### On the mean nearest-neighbour distance and density of crystals that contain zirconium

Calculations with SevenNet-l3i5 in SevenNet gave the mean nearest-neighbour distance and density listed here for 14 crystals that contain zirconium. The mean atomic mass was derived from the formula rather than computed.

```
crystal        structure  mean nearest-neighbour distance (Å)  mean atomic mass (u)  density (g/cm³)
ZrTaC2            P4/nmm                                 2.25                 74.05             10.1
Zr4Pt3RuSi4           Pm                                 2.58                 96.96              9.7
Zr2NbWC4            C2/m                                 2.25                 63.40              8.8
Zr2Hf2Si3Ge           Pm                                 2.61                 87.04              8.1
ScZrHf2Si2Ge2         Pm                                 2.65                 86.82              7.9
ZrMoN2              Pnnm                                 2.23                 53.80              7.9
Zr6NiTe2           P-62m                                 2.83                 95.69              7.4
ZrCrSb2            P-3m1                                 2.78                 96.69              7.1
ZrHfSi2           P4/mmm                                 2.69                 81.47              6.9
Zr3GeO8             Amm2                                 1.98                 39.52              5.7
ZrNbGe2O6           Amm2                                 1.95                 42.54              4.9
ZrSiO4             I-4m2                                 1.85                 30.55              4.3
Ba3Zr2S7          I4/mmm                                 2.72                 68.24              4.1
ZrSi5N8               Pm                                 1.76                 24.55              3.5
```

Of all entries, the mean nearest-neighbour distance was largest for Zr6NiTe2 (2.83 Å) and smallest for ZrSi5N8 (1.76 Å). Crystals with a larger mean nearest-neighbour distance mostly had a higher mean atomic mass as well. One exception was Ba3Zr2S7: its mean nearest-neighbour distance was larger than that of Zr4Pt3RuSi4 (2.72 Å against 2.58 Å), yet its mean atomic mass was lower (68.24 u against 96.96 u).